This table gives mean nearest-neighbour distance and elastic constant C33 for 6 crystals of space group P-3m1 that contain fluorine. The values are not measured. They were calculated with PBE, using Quantum ESPRESSO.

| crystal | mean nearest-neighbour distance (Å) | C33 (GPa) |
|---|---|---|
| Ca2NF | 2.460 | 151.56 |
| Ca2PbF6 | 2.387 | 109.38 |
| Rb2LiFeF6 | 2.189 | 74.63 |
| Cs2TiF6 | 2.184 | 21.72 |
| TiTl2F6 | 2.152 | 28.35 |
| Rb2TiF6 | 2.150 | 30.68 |

Ca2NF has the highest elastic constant C33, 151.56 GPa. Cs2TiF6 has the lowest, 21.72 GPa. The mean nearest-neighbour distance and the elastic constant C33 tend to rise together: a larger mean nearest-neighbour distance usually goes with a higher elastic constant C33. Compare Cs2TiF6 and Rb2TiF6. Cs2TiF6 has the larger mean nearest-neighbour distance, 2.184 Å against 2.150 Å. Its elastic constant C33, however, is lower: 21.72 GPa against 30.68 GPa.